## Calculated density of states near the Fermi level, mean nearest-neighbour distance and formation energy for crystals that contain molybdenum

For 13 crystals that contain molybdenum, the density of states near the Fermi level, mean nearest-neighbour distance and formation energy were calculated with PBE in VASP and collected in the table below. The column of mean atomic masses was obtained from the formulas, not from the calculations.

| crystal | structure | DOS within 0.2 eV of the Fermi level (states/eV per atom) | mean atomic mass (u) | mean nearest-neighbour distance (Å) | formation energy (eV/atom) |
|---|---|---|---|---|---|
| MoC | zinc blende | 0.632 | 54.0 | 2.029 | 0.3954 |
| MoGe3 | Pm-3n | 0.554 | 78.5 | 2.611 | 0.2588 |
| ReMo | R-3m | 0.909 | 141.1 | 2.793 | 0.2098 |
| Fe5Mo3 | Im-3m | 1.109 | 70.9 | 2.568 | 0.1553 |
| ScVMo2 | P2/m | 1.055 | 71.9 | 2.682 | 0.1280 |
| W5Mo2 | C2/m | 0.508 | 158.7 | 2.750 | −0.0025 |
| Ti2MoSi2C5 | R3m | 0.358 | 30.8 | 1.953 | −0.0217 |
| MoAs | Pnma | 0.622 | 85.4 | 2.551 | −0.2277 |
| MnMoN2 | P-6m2 | 0.524 | 44.7 | 2.127 | −0.3135 |
| TaVMoC3 | P3m1 | 0.561 | 60.6 | 2.158 | −0.3263 |
| HfTaMoC3 | P3m1 | 0.411 | 81.9 | 2.232 | −0.5421 |
| Ti2Cr2MoN5 | R3m | 0.353 | 36.6 | 2.087 | −0.9063 |
| BaMoO3 | cubic perovskite | 0.398 | 56.3 | 2.204 | −2.3875 |

The crystals with the higher density of states near the Fermi level generally also had the higher formation energy. The tendency did not hold for Fe5Mo3 and MoC. With a higher density of states near the Fermi level (1.109 states/eV per atom against 0.632 states/eV per atom), Fe5Mo3 nevertheless had the lower formation energy of the two (0.1553 eV/atom against 0.3954 eV/atom). The tendency did not hold for ScVMo2 and MoGe3 either. Of the two, ScVMo2 had the higher density of states near the Fermi level (1.055 states/eV per atom, against 0.554 states/eV per atom for MoGe3), and yet the formation energy of ScVMo2, 0.1280 eV/atom, was lower than the 0.2588 eV/atom of MoGe3. No crystal in the table exceeded MoC in formation energy, which came to 0.3954 eV/atom, and none fell below BaMoO3, at −2.3875 eV/atom.